### Overview of band gap and effective electron mass for crystals of space group Immm

For 8 crystals of space group Immm we calculated the band gap and effective electron mass with r2SCAN in VASP 6.6.1, and the results are in the table below. Before these calculations, all structures were relaxed with PBEsol. The mean atomic mass column is taken from the formula rather than from the calculations.

<table>
<tr><th>crystal</th><th>band gap (eV)</th><th>electron mass (mₑ)</th><th>mean atomic mass (u)</th></tr>
<tr><td>Hf2GeSnO8</td><td>2.683</td><td>0.4</td><td>56</td></tr>
<tr><td>Na9SbP2</td><td>1.228</td><td>0.1</td><td>33</td></tr>
<tr><td>Si3SnO8</td><td>4.388</td><td>0.4</td><td>28</td></tr>
<tr><td>Hf2TiSnO8</td><td>2.449</td><td>0.8</td><td>54</td></tr>
<tr><td>ZrSi2SnO8</td><td>3.152</td><td>0.4</td><td>33</td></tr>
<tr><td>SiSn3O8</td><td>2.118</td><td>0.2</td><td>43</td></tr>
<tr><td>Na9Sb2P</td><td>1.154</td><td>0.1</td><td>40</td></tr>
<tr><td>SiGeSn2O8</td><td>2.235</td><td>0.3</td><td>39</td></tr>
</table>

There is a rough trend that the effective electron mass is larger where the band gap is larger. The trend breaks for Si3SnO8 and Hf2TiSnO8. Si3SnO8 has a band gap of 4.388 eV and Hf2TiSnO8 one of 2.449 eV, yet the effective electron mass is 0.4 mₑ for Si3SnO8 and 0.8 mₑ for Hf2TiSnO8, so smaller for Si3SnO8.